# Table of minimum optical phonon frequency, band gap and mean nearest-neighbour distance for crystals of three elements

Each row of the table is one of 19 crystals of three elements. The columns give the minimum optical phonon frequency, band gap and mean nearest-neighbour distance. All entries were obtained with optB88-vdW in SIESTA 5.4.2.

```
crystal	min. optical phonon at Γ (cm⁻¹)	band gap (eV)	mean nearest-neighbour distance (Å)
NbSbF (R3m)	60	0.0	2.5137
WSO (P-6m2)	16	0.0	2.2563
CdCN2 (R-3m)	203	2.2	1.5428
TaNbIr2 (P4/mmm)	83	0.0	2.8048
Co2NiSi6 (I4/mmm)	130	0.0	2.3335
HfSnO4 (P-4m2)	77	1.5	2.0715
Hf2TiO6 (C222)	-46	4.2	1.8761
MoSeS (P3m1)	140	0.0	2.4913
KHgCl3 (cubic perovskite)	-34	0.0	2.8835
ZnPb3O4 (I4mm)	67	1.7	2.1662
PtSnS4 (C2/m)	94	0.6	2.4701
GeSnO3 (Amm2)	-207	0.9	2.0047
TaNbC2 (P-6m2)	111	0.0	2.2774
ZnSnSb2 (I-42d)	40	0.0	2.7194
TaPbO3 (cubic perovskite)	64	0.0	2.2073
NiIr2Si6 (I4/mmm)	86	0.0	2.4400
WMoN2 (P-3m1)	130	0.0	2.1904
LiTaO3 (Cmcm)	39	3.6	1.9112
ZnSiN2 (R-3m)	94	2.2	2.0123
```

Sorting the crystals by band gap does not put them in any clear order of minimum optical phonon frequency. CdCN2 has the highest minimum optical phonon frequency of the table, 203 cm⁻¹. GeSnO3 has the lowest, -207 cm⁻¹. In the table, a minus sign marks a frequency as imaginary. Any imaginary frequency means the structure is not stable as given.